Lattice parameter c, mean nearest-neighbour distance and lattice parameter b of crystals of space group C222 that contain oxygen: calculated values

For each of 14 crystals of space group C222 that contain oxygen, the lattice parameter c, mean nearest-neighbour distance and lattice parameter b were calculated with PET-OMat-S using UPET and are given in the table below.

\begin{tabular}{lrrr}
\hline
crystal & c (Å) & mean nearest-neighbour distance (Å) & b (Å) \\
\hline
TiSi2O6 & 5.8584 & 1.650 & 9.505 \\
Si2SnO6 & 5.9132 & 1.661 & 9.591 \\
HfSi2O6 & 6.0148 & 1.663 & 9.908 \\
ZrSi2O6 & 6.0552 & 1.666 & 9.991 \\
HfV2O6 & 6.3638 & 1.827 & 10.321 \\
Hf2GeO6 & 6.5291 & 1.839 & 10.095 \\
HfV3O8 & 5.4440 & 1.945 & 9.821 \\
Ti3SnO8 & 5.4342 & 1.955 & 10.113 \\
Ti2NbVO8 & 5.4555 & 1.969 & 9.980 \\
Hf2TiVO8 & 5.5323 & 1.993 & 10.128 \\
HfTi2NbO8 & 5.5354 & 1.998 & 10.125 \\
ZrTi2MoO8 & 5.5431 & 2.001 & 10.060 \\
Hf2NbMoO8 & 5.7025 & 2.038 & 10.398 \\
Hf3SnO8 & 5.6575 & 2.065 & 10.645 \\
\hline
\end{tabular}

Crystals with a larger lattice parameter b mostly have a larger mean nearest-neighbour distance as well. Compare HfV2O6 and ZrTi2MoO8. The lattice parameter b is 10.321 Å for HfV2O6 and 10.060 Å for ZrTi2MoO8, and the mean nearest-neighbour distance is 1.827 Å for HfV2O6 and 2.001 Å for ZrTi2MoO8. The crystal with the larger lattice parameter b thus has the smaller mean nearest-neighbour distance, against the tendency.